For 11 crystals that contain oxygen, the minimum direct gaps were calculated with GLLB-SC in GPAW 26.7.0. The results are given below. The crystal structures were relaxed with PBEsol before these calculations. No calculation is needed for the mean atomic mass, which is fixed by the formula.

```
crystal            structure  mean atomic mass (u)  minimum direct gap (eV)
BeO                 P4_2/mnm                    13                     10.9
CO2                   P3_221                    15                     10.2
ZrO2                    Pnma                    41                      7.4
Sr2ZrTiO6             P4/mmm                    41                      4.8
SnC2O6                  C222                    27                      4.8
ScNbO4                 P-4m2                    34                      4.3
BaSr2Ti3O9            P4/mmm                    40                      4.1
CaZnO2                 P-4m2                    34                      3.7
HfSnO3      cubic perovskite                    69                      3.5
Sr2TaAlO6             P4/mmm                    48                      3.4
ZnCdSnO4                Imma                    51                      2.1
```

Crystals with a larger minimum direct gap tend to have a lower mean atomic mass, though not without exception. Compare ZrO2 and ScNbO4: the minimum direct gap is 7.4 eV for ZrO2 and 4.3 eV for ScNbO4, so ZrO2 has the larger minimum direct gap. Its mean atomic mass is nevertheless higher, at 41 u against 34 u. Sr2ZrTiO6 and CaZnO2 also run against the tendency. The minimum direct gap of Sr2ZrTiO6 is larger, at 4.8 eV compared with 3.7 eV, but its mean atomic mass, 41 u, is higher than that of CaZnO2 (34 u). Of the crystals listed, 3 contain tin. Their mean minimum direct gap is 3.5 eV, while the others average 6.1 eV. Of the crystals in the table, BeO has the largest minimum direct gap, at 10.9 eV, and ZnCdSnO4 has the smallest minimum direct gap, at 2.1 eV.